## Computed ionisation energy and minimum direct gap of some films with (0001) faces

The table below lists the ionisation energy and minimum direct gap of 9 films with (0001) faces, as calculated with LDA in CP2K 2026.2. The geometries were not relaxed with the method used here but beforehand with PBE.

| crystal | crystal structure | film | ionisation energy (eV) | minimum direct gap (eV) |
|---|---|---|---|---|
| Al2O3(0001) | R-3c | 4.4 Å | 5.8 | 3.5 |
| ScInO3(0001) | R-3 | 19.4 Å | 6.5 | 2.7 |
| Y2O3(0001) | R-3c | 10.1 Å | 3.9 | 2.7 |
| Si3N4(0001) | – | 7 Å, N at the surface | 6.2 | 1.9 |
| Si15Sb2N18(0001) | – | 7 Å, Sb at the surface | 5.5 | 1.5 |
| In2O3(0001) | R-3c | 4.9 Å | 6.1 | 1.1 |
| Cu3AgO2(0001) | R-3m | 6.2 Å | 6.0 | 1.0 |
| Ge3N4(0001) | P6_3/m | 4.7 Å | 6.4 | 0.3 |
| Ti3Se4(0001) | P6_3/m | 5.3 Å | 4.7 | 0.2 |

There is no obvious connection here between ionisation energy and minimum direct gap. The 5 crystals that contain oxygen have a mean minimum direct gap of 2.2 eV, the others one of 1.0 eV. The minimum direct gap ranges from 0.2 eV for Ti3Se4(0001) to 3.5 eV for Al2O3(0001).